**The lattice parameter b and minimum direct gap of crystals of space group Pnma**

Here are 8 crystals of space group Pnma, each with its lattice parameter b and minimum direct gap as calculated by PBE+D3(BJ). The calculations were run in GPAW.

```
crystal  b (Å)  minimum direct gap (eV)
Bi2Te3    4.33                    0.383
CuBiS2    3.89                    0.730
Bi2Se3    4.12                    0.916
CuSbS2    3.77                    0.992
Bi2S3     3.98                    1.262
SbSeI     4.11                    1.366
SbOF      4.11                    3.482
GeF2      5.34                    4.370
```

There is no evident pattern connecting the minimum direct gap with the lattice parameter b among these crystals.